**Band gap, ionisation energy and electron affinity of sheets that contain zirconium from calculation**

Collected here are the band gap, ionisation energy and electron affinity of 9 sheets that contain zirconium. None of the values is taken from experiment, since each was obtained in an HSE06@PBE calculation with GPAW 26.7.0. Before these calculations, the crystal structures had been relaxed with PBE+D3(BJ).

```
crystal,form,band gap (eV),ionisation energy (eV),electron affinity (eV)
ZrCl2,single layer,1.53,4.106,2.58
ZrSn2S6,single layer,1.89,7.197,5.31
ZrMo2O8,single layer,5.11,9.994,4.89
ZrHfSe3S,single layer,1.37,6.095,4.73
ZrSnSe3S,single layer,1.60,6.452,4.86
ZrHfSn2S8,single layer,2.22,7.144,4.92
ZrS2,3 layers,1.96,6.908,4.94
ZrSeS,"turned 180°, S over S",1.44,6.224,4.79
ZrHf3Se7S,single layer,1.31,6.018,4.71
```

At the upper end of the band gap values stands ZrMo2O8 with 5.11 eV, and at the lower end stands ZrHf3Se7S with 1.31 eV. A general tendency emerges from the data, in that a higher ionisation energy is usually found in crystals with a larger band gap. Not all crystals follow the trend, as ZrCl2 and ZrHfSe3S show. The band gap is larger for ZrCl2 (1.53 eV versus 1.37 eV), but the ionisation energy of ZrCl2, 4.106 eV, is lower than that of ZrHfSe3S, 6.095 eV. If only the 4 crystals that contain selenium are considered, the average band gap is 1.43 eV, whereas the other crystals give an average of 2.54 eV.